# Point defects in crystals that contain molybdenum: calculated density of states near the Fermi level and change in volume per atom

Calculated values of the density of states near the Fermi level and change in volume per atom are reported here for 8 point defects in crystals that contain molybdenum. All calculations were carried out in SIESTA 5.4.2 at the PBE level.

\begin{tabular}{lrrrr}
\hline
crystal & crystal structure & defect & DOS within 0.4 eV of the Fermi level (states/eV per atom) & change in volume (\%) \\
\hline
NbMoCN & P3m1 & 25\% Sb & 0.451 & 5.85 \\
TaMo & Cmmm & 25\% Nb & 0.908 & 1.83 \\
Re2MoO9 & Cmmm & N-doped, cell of 24 atoms & 0.236 & 0.57 \\
HfMoN2 & P-6m2 & 25\% C & 0.499 & 0.69 \\
MoH & P4\_2/mmc & 12.5\% F & 0.486 & 6.85 \\
WMo3 & Cmmm & 16.7\% Ta & 0.524 & 1.60 \\
Mo3Si & Pm-3n & 16.7\% W & 0.467 & 0.42 \\
VMoC & I-4m2 & 25\% W & 0.748 & 0.07 \\
\hline
\end{tabular}

The smallest change in volume per atom was calculated for VMoC with 25% W and the largest for MoH with 12.5% F, with values of 0.07 % and 6.85 % respectively. No clear relation between the density of states near the Fermi level and the change in volume per atom is seen in this table.